Calculated change in volume per atom and distance to the site's neighbours for point defects in crystals that contain tellurium

Calculations with PET-OMat-S+D3(BJ) in UPET 0.3.1 give the change in volume per atom and distance to the site's neighbours of the 6 point defects in crystals that contain tellurium shown in the table.

```
crystal      crystal structure                                           defect  change in volume (%)  mean distance to neighbours (Å)
Sb2TeSe2                   R3m  14.3% I, −1% biaxial strain in the (0001) plane                  1.61                             3.16
In4TeSeS2                  R3m                       Bi-doped, cell of 32 atoms                 -0.40                             2.93
CdHg4Te5                 I-4m2                                         12.5% In                  0.93                             2.84
GaIn3Te4                  P3m1                                         8.33% Cd                 -0.60                             2.81
BiSb3Te3Se3                R3m                       As-doped, cell of 30 atoms                 -1.19                             2.79
GaIn3Te2Se2               P3m1                                         8.33% Hg                 -0.43                             2.79
```

As a rule, though not without exception, a crystal with a larger distance to the site's neighbours also has a larger change in volume per atom. An exception: Bi-doped In4TeSeS2 has a larger distance to the site's neighbours than CdHg4Te5 with 12.5% In (2.93 Å and 2.84 Å), but the change in volume per atom of Bi-doped In4TeSeS2, -0.40 %, is smaller than that of CdHg4Te5 with 12.5% In, 0.93 %.